### Band gaps of crystals that contain scandium, a worked exercise

Consider the following 9 crystals that contain scandium. Their band gaps were calculated using VASP at the optB88-vdW level, and the results are given in the table. Before these calculations were made, each structure was relaxed using PBE. The mean atomic mass column is obtained from the formula alone, not from the computed results.

```
crystal      structure  mean atomic mass (u)  band gap (eV)
Sc3InN           Pm-3m                    53           0.00
Sc3InC           Pm-3m                    52           0.00
SrScCu10        P6/mmm                    64           0.00
La3ScAg4         Im-3m                   112           0.00
Y2Sc3In3N8        Cmm2                    48           1.27
Sc4Ti3O12          R-3                    27           2.60
Sc4ZrTi2O12        R-3                    29           2.97
Sc4Zr2TiO12        R-3                    32           3.02
Sc4Zr3O12          R-3                    34           3.89
```

As a general tendency, where the mean atomic mass is higher, the band gap is smaller. Compare Sc4Zr3O12 with Sc4Ti3O12: Sc4Zr3O12 has the higher mean atomic mass, 34 u as against 27 u, and yet its band gap (3.89 eV) is larger than that of Sc4Ti3O12 (2.60 eV). Taking the 4 crystals that contain oxygen on their own, we find a mean band gap of 3.12 eV. For the remainder the mean is 0.25 eV.